**Calculated density of states near the Fermi level and work function of sheets that contain tin**

For this exercise we computed the density of states near the Fermi level and work function of 7 sheets that contain tin with WC, using GPAW 26.7.0, and collected the results in the following table. The structures entering these calculations come from an earlier relaxation with PBEsol.

| crystal | DOS within 0.2 eV of the Fermi level (states/eV per atom) | work function (eV) |
|---|---|---|
| Zr2Sn2Se7S | 0.19 | 5.863 |
| ZrSnSe4 | 0.20 | 5.842 |
| Nb3SnSe2S6 | 0.39 | 5.403 |
| TaSnSe4 | 0.42 | 5.268 |
| NbSnSe4 | 0.44 | 5.363 |
| VSnSe4 | 0.45 | 5.422 |
| MoSnSe4 | 0.55 | 5.231 |

The work function is largest for Zr2Sn2Se7S, at 5.863 eV, and smallest for MoSnSe4, at 5.231 eV. If you plot the work function against the density of states near the Fermi level, most points follow a falling trend, so a higher density of states near the Fermi level usually means a smaller work function. Contrary to this tendency, VSnSe4 has a higher density of states near the Fermi level than TaSnSe4 (0.45 states/eV per atom against 0.42 states/eV per atom), while its work function is larger (5.422 eV against 5.268 eV).